Results for crystals of space group Cm that contain iridium: volume per atom and lattice parameter c

For 10 crystals of space group Cm that contain iridium, the volume per atom and lattice parameter c were calculated with PBE in VASP 6.6.1. The results follow.

```json
[
  {"crystal": "CoNi2Pt4IrSi8", "volume per atom (Å³)": 14.1, "c (Å)": 8.04},
  {"crystal": "Mg7Co4Ir", "volume per atom (Å³)": 18.8, "c (Å)": 6.52},
  {"crystal": "TiTa2Co8Ir", "volume per atom (Å³)": 12.2, "c (Å)": 6.32},
  {"crystal": "ZrTa2Co8Ir", "volume per atom (Å³)": 12.7, "c (Å)": 6.40},
  {"crystal": "Ca2Ir2SO5", "volume per atom (Å³)": 12.8, "c (Å)": 7.55},
  {"crystal": "Ir3TeSe5", "volume per atom (Å³)": 20.9, "c (Å)": 5.16},
  {"crystal": "Ni2PdPtIr4Si8", "volume per atom (Å³)": 14.2, "c (Å)": 8.11},
  {"crystal": "IrTeSe", "volume per atom (Å³)": 22.3, "c (Å)": 5.22},
  {"crystal": "NiIr2RuSi8", "volume per atom (Å³)": 15.0, "c (Å)": 6.86},
  {"crystal": "Ta2AlCo8Ir", "volume per atom (Å³)": 12.3, "c (Å)": 6.32}
]
```

At the two ends of the range in volume per atom stand IrTeSe, with 22.3 Å³, and TiTa2Co8Ir, with 12.2 Å³. Sorting by volume per atom gives no consistent order in lattice parameter c. Crystals that contain tantalum, 3 in number, show a mean volume per atom of 12.4 Å³, while the others show 16.9 Å³.

PBE usually gives volumes slightly larger than measured, and so densities slightly too low.